Table of bulk modulus, elastic constant C44 and density for crystals of space group P3m1 that contain nitrogen

For 14 crystals of space group P3m1 that contain nitrogen, the bulk modulus, elastic constant C44 and density were calculated with MACE-MPA-0 using MACE. The results are given in the table below. The mean atomic mass in the table was obtained from the chemical formula and was not a result of the calculations.

| crystal | bulk modulus (GPa) | mean atomic mass (u) | C44 (GPa) | density (g/cm³) |
|---|---|---|---|---|
| Ta4NbMoC2N4 | 338.6 | 82.73 | 64 | 12.552 |
| Ta3NbN4 | 226.8 | 86.47 | 40 | 11.307 |
| CrWMoN3 | 381.3 | 62.30 | 151 | 10.829 |
| Hf3Al2MoN2 | 153.0 | 89.17 | 90 | 9.892 |
| TaV2CN2 | 277.5 | 53.81 | 36 | 9.179 |
| Zr3Al2MoN2 | 137.3 | 56.45 | 81 | 5.981 |
| MgGeBiN | 33.6 | 79.98 | 8 | 5.876 |
| VFe2N3 | 105.3 | 34.11 | 30 | 5.727 |
| Ti5NbC3N3 | 281.0 | 34.19 | 197 | 5.661 |
| Al2In4PN5 | 112.6 | 51.19 | 42 | 5.408 |
| AlIn2As2N | 71.9 | 70.08 | 22 | 5.175 |
| Ti3Al2MoN2 | 178.3 | 40.19 | 121 | 5.092 |
| Sc2AlInN4 | 141.6 | 35.97 | 62 | 4.312 |
| Al5InPN5 | 148.9 | 29.23 | 46 | 3.796 |

With 381.3 GPa, CrWMoN3 showed the highest bulk modulus of all entries. At the other end, the bulk modulus of MgGeBiN was 33.6 GPa. On the whole, the elastic constant C44 and the bulk modulus rose together: crystals whose elastic constant C44 was higher mostly also had a higher bulk modulus. Compared with TaV2CN2, Zr3Al2MoN2 had a higher elastic constant C44 (81 GPa against 36 GPa) but a lower bulk modulus (137.3 GPa against 277.5 GPa), contrary to the trend. In the series Ti3Al2MoN2 178.3 GPa, Zr3Al2MoN2 137.3 GPa, Hf3Al2MoN2 153.0 GPa, where only one element changed down a group, the bulk modulus did not change monotonically.